## The maximum zone-centre phonon frequency without LO shift, density of states near the Fermi level, volume per atom and density of crystals of space group P4/mmm

I ran r2SCAN calculations in VASP for 10 crystals of space group P4/mmm, and the table collects the resulting maximum zone-centre phonon frequency without LO shift, density of states near the Fermi level, volume per atom and density.

\begin{tabular}{lrrrr}
\hline
crystal & max. phonon at Γ, no LO shift (cm⁻¹) & DOS within 0.2 eV of the Fermi level (states/eV per atom) & volume per atom (Å³) & density (g/cm³) \\
\hline
GaH2F & 1839.57 & 0.05 & 11.209 & 3.361 \\
Al4CoIr & 423.76 & 0.34 & 15.798 & 6.290 \\
RuW & 209.79 & 0.94 & 14.799 & 15.984 \\
AlInPt6 & 244.49 & 0.70 & 15.489 & 17.586 \\
Al2SbAs & 276.09 & 0.49 & 21.041 & 4.945 \\
MgAlHC & 925.32 & 0.07 & 9.792 & 2.726 \\
PtW & 164.78 & 0.65 & 15.346 & 20.501 \\
MgAl & 290.74 & 0.38 & 18.785 & 2.267 \\
ZrNbN2 & 517.95 & 0.45 & 11.386 & 7.735 \\
IrRu & 174.42 & 0.88 & 13.916 & 17.498 \\
\hline
\end{tabular}

I see a general tendency for the density of states near the Fermi level to be lower when the maximum zone-centre phonon frequency without LO shift is higher. It is a tendency, not a law. The tendency does not hold for RuW compared with PtW. Although the maximum zone-centre phonon frequency without LO shift of RuW is higher (209.79 cm⁻¹ against 164.78 cm⁻¹), its density of states near the Fermi level, 0.94 states/eV per atom, is higher than the 0.65 states/eV per atom of PtW. If I sort the table by maximum zone-centre phonon frequency without LO shift, GaH2F comes out on top at 1839.57 cm⁻¹ and PtW at the bottom at 164.78 cm⁻¹.